### Calculated values of density and mean nearest-neighbour distance for crystals of two elements

Listed below are the density and mean nearest-neighbour distance of 7 crystals of two elements, as calculated with vdW-DF-cx+U in VASP 6.6.1. The column of mean atomic masses is given by the formula of each crystal rather than by the calculations.

| crystal | structure | density (g/cm³) | mean atomic mass (u) | mean nearest-neighbour distance (Å) |
|---|---|---|---|---|
| VCl2 | C2/m | 3.061 | 40.61 | 2.51 |
| SnCl2 | CdI2 type | 3.514 | 63.20 | 2.86 |
| Y2C | R-3m | 4.704 | 63.27 | 2.46 |
| FeAs2 | Pnnm | 7.625 | 68.56 | 2.35 |
| Gd2C | R-3m | 7.875 | 108.84 | 2.49 |
| OsAs2 | Pnnm | 11.024 | 113.36 | 2.45 |
| Lu2C | R-3m | 10.020 | 120.65 | 2.39 |

The mean nearest-neighbour distance is largest for SnCl2 (2.86 Å) and smallest for FeAs2 (2.35 Å). Across the table, a higher mean atomic mass mostly coincides with a smaller mean nearest-neighbour distance. One deviation is seen for OsAs2 compared with FeAs2: the mean atomic mass is higher for OsAs2 (113.36 u) than for FeAs2 (68.56 u), whereas the mean nearest-neighbour distance of OsAs2 (2.45 Å) is larger than that of FeAs2 (2.35 Å).